**Calculated maximum gap near the Fermi level and defect formation energy of point defects in crystals that contain indium**

The table below lists the maximum gap near the Fermi level and defect formation energy of 11 point defects in crystals that contain indium. I calculate all values with PBEsol in GPAW.

| crystal | crystal structure | defect | max. gap near the Fermi level (eV) | defect formation energy (eV) |
|---|---|---|---|---|
| In2MoO6 | P-31m | O vacancy, cell of 26 atoms | 1.264 | 2.90 |
| AlInP2 | R3m | P vacancy (next to 1 Al and 3 In), cell of 27 atoms | 1.352 | 2.51 |
| Ba2In2O5 | Ima2 | O vacancy (site 1 of 3), cell of 35 atoms | 1.436 | 3.33 |
| AlInO3 | P6_3/mmc | Al vacancy, cell of 29 atoms | 2.235 | 12.01 |
| GaInSe2 | – | In-on-Ga antisite, sheet, cell of 48 atoms | 1.658 | 0.13 |
| ScAlInN3 | P3m1 | In-on-Al antisite, cell of 24 atoms | 1.610 | 3.13 |
| AlInHgTe4 | I-4 | Te-on-In antisite, cell of 35 atoms | 0.521 | 2.24 |
| InBiSe3 | – | Bi vacancy, sheet, cell of 19 atoms | 0.599 | 2.61 |
| InBiBr6 | – | Bi-on-In antisite, sheet, cell of 32 atoms | 2.964 | 0.35 |
| ScAl2InO6 | R3 | Al-on-In antisite, cell of 40 atoms | 3.717 | −3.08 |
| ScInN2 | Pmc2_1 | In-on-Sc antisite, cell of 32 atoms | 1.602 | 3.53 |

Sorting by defect formation energy does not bring the maximum gap near the Fermi level into any clear order in this set. Of all the crystals here, the Al vacancy in AlInO3 comes out with the highest defect formation energy (12.01 eV), while the Al-on-In antisite in ScAl2InO6 has the lowest (−3.08 eV). The defects are neutral, and their energies refer to atoms exchanged with the pure elements.